Here we turn to 11 crystals that contain fluorine. Their volume per atom and density, as listed in the table, come from calculations with PET-OMAD-S performed in UPET 0.3.1. The mean atomic mass is not a calculated result. It follows directly from the chemical formula.

\begin{tabular}{lrrrr}
\hline
crystal & structure & mean atomic mass (u) & volume per atom (Å³) & density (g/cm³) \\
\hline
Li3HF2 & C2/c & 10.0 & 8.021 & 2.1 \\
NaLi3F4 & Pm-3m & 15.0 & 9.531 & 2.6 \\
AsF3 & Fm-3m & 33.0 & 9.656 & 5.7 \\
SbF3 & Fm-3m & 44.7 & 10.994 & 6.8 \\
MgZn3F8 & Immm & 31.0 & 11.474 & 4.5 \\
BiF3 & Fm-3m & 66.5 & 11.538 & 9.6 \\
BaAlBO3F2 & P-62c & 32.6 & 11.976 & 4.5 \\
MgCdF4 & Cmmm & 35.5 & 13.144 & 4.5 \\
Cs2InAgF6 & Fm-3m & 60.2 & 18.282 & 5.5 \\
BaZnSbF & P4/nmm & 85.9 & 23.382 & 6.1 \\
Na2IF & P4/mmm & 48.0 & 25.261 & 3.2 \\
\hline
\end{tabular}

The table shows a general tendency for the mean atomic mass to rise with the density, even if individual crystals depart from it. The tendency is not without exceptions. Thus AsF3 has a higher density than Na2IF (5.7 g/cm³ against 3.2 g/cm³), yet its mean atomic mass is lower: 33.0 u compared with 48.0 u. Heavier atoms would by themselves make Na2IF denser than AsF3. The volume per atom, however, is 25.261 Å³ for Na2IF and only 9.656 Å³ for AsF3, and because density is mass over volume per atom, the larger volume gives Na2IF the lower density. Another departure concerns SbF3, whose density of 6.8 g/cm³ is higher than the 5.5 g/cm³ of Cs2InAgF6. Even so, the mean atomic mass of SbF3 (44.7 u) is lower than that of Cs2InAgF6 (60.2 u). Although the atoms of Cs2InAgF6 are heavier on average than those of SbF3, Cs2InAgF6 has the lower density. Each atom takes up more room, 18.282 Å³ against 10.994 Å³. Density being mean atomic mass divided by volume per atom, this difference in volume decides the matter. Along AsF3 5.7 g/cm³, SbF3 6.8 g/cm³, BiF3 9.6 g/cm³, where only one element changes as one goes down its group, the density grows from each member to the next.